Distance to the site's neighbours and change in volume per atom in a set of point defects in crystals that contain silicon

MACE 0.3.16 was used with MACE-MPA-0 for all entries. The table holds distance to the site's neighbours and change in volume per atom. It covers 10 point defects in crystals that contain silicon.

```json
[
  {"crystal": "BaSi2", "crystal structure": "CdI2 type", "defect": "5.56% Na", "mean distance to neighbours (Å)": 3.202, "change in volume (%)": -0.946},
  {"crystal": "Si5Sn3", "crystal structure": "Amm2", "defect": "In-doped, cell of 32 atoms", "mean distance to neighbours (Å)": 2.722, "change in volume (%)": -0.866},
  {"crystal": "Si5Sn", "crystal structure": "P2/m", "defect": "Bi-doped, cell of 24 atoms", "mean distance to neighbours (Å)": 2.718, "change in volume (%)": 0.294},
  {"crystal": "Si2GeSn2", "crystal structure": "Imm2", "defect": "12.5% As", "mean distance to neighbours (Å)": 2.532, "change in volume (%)": 0.584},
  {"crystal": "TiFe4Si3", "crystal structure": "P4/mmm", "defect": "Sb-doped, cell of 32 atoms", "mean distance to neighbours (Å)": 2.478, "change in volume (%)": 2.831},
  {"crystal": "FeCo2Si", "crystal structure": "Heusler", "defect": "12.5% Ge", "mean distance to neighbours (Å)": 2.474, "change in volume (%)": 0.827},
  {"crystal": "Ba5Si3", "crystal structure": "P4/ncc", "defect": "Ga-doped, cell of 32 atoms", "mean distance to neighbours (Å)": 2.421, "change in volume (%)": 0.611},
  {"crystal": "Si5GeN8", "crystal structure": "R-3m", "defect": "S-doped, cell of 28 atoms", "mean distance to neighbours (Å)": 2.135, "change in volume (%)": 4.906},
  {"crystal": "Si3Ge2SnN8", "crystal structure": "Pm", "defect": "11.1% In", "mean distance to neighbours (Å)": 2.127, "change in volume (%)": 2.814},
  {"crystal": "Si3N4", "crystal structure": "I-43d", "defect": "12.5% O", "mean distance to neighbours (Å)": 1.846, "change in volume (%)": 0.950}
]
```

The top value of the change in volume per atom belongs to S-doped Si5GeN8: 4.906 %. The bottom value belongs to BaSi2 with 5.56% Na: -0.946 %. A larger change in volume per atom mostly goes with a smaller distance to the site's neighbours. The link is not strict. Sb-doped TiFe4Si3 and Ga-doped Ba5Si3 break this trend. Sb-doped TiFe4Si3 has the larger change in volume per atom of the two, 2.831 % against 0.611 %. Yet its distance to the site's neighbours is larger: 2.478 Å against 2.421 Å.